This table holds calculated band gaps for 7 crystals of three elements. The calculations used HSE06 and were run in Quantum ESPRESSO. All structures had first been relaxed using r2SCAN. Unlike the other columns, the mean atomic mass follows directly from the formula.

| crystal | structure | band gap (eV) | mean atomic mass (u) |
|---|---|---|---|
| Li3VO4 | Pnma | 5.6 | 17 |
| YAuO2 | R-3m | 3.6 | 79 |
| ZrAlAu | half-Heusler | 0.9 | 105 |
| KNbO3 | R3m | 3.6 | 36 |
| LiScO2 | P4_12_12 | 5.8 | 21 |
| NaTaO3 | R3c | 3.9 | 50 |
| Li2ClF | P4/mmm | 8.0 | 17 |

For Li2ClF the band gap is 8.0 eV, the largest value here. For ZrAlAu it is 0.9 eV, the smallest value. A higher mean atomic mass tends to go with a smaller band gap. This is a tendency, not a strict rule.

Compare LiScO2 with Li3VO4. The mean atomic mass is 21 u for LiScO2 and 17 u for Li3VO4. The band gap is 5.8 eV for LiScO2 and 5.6 eV for Li3VO4, so LiScO2 has the larger band gap despite its higher mean atomic mass. Mean band gap: 6.5 eV for the 3 crystals that contain lithium, 3.0 eV for the rest.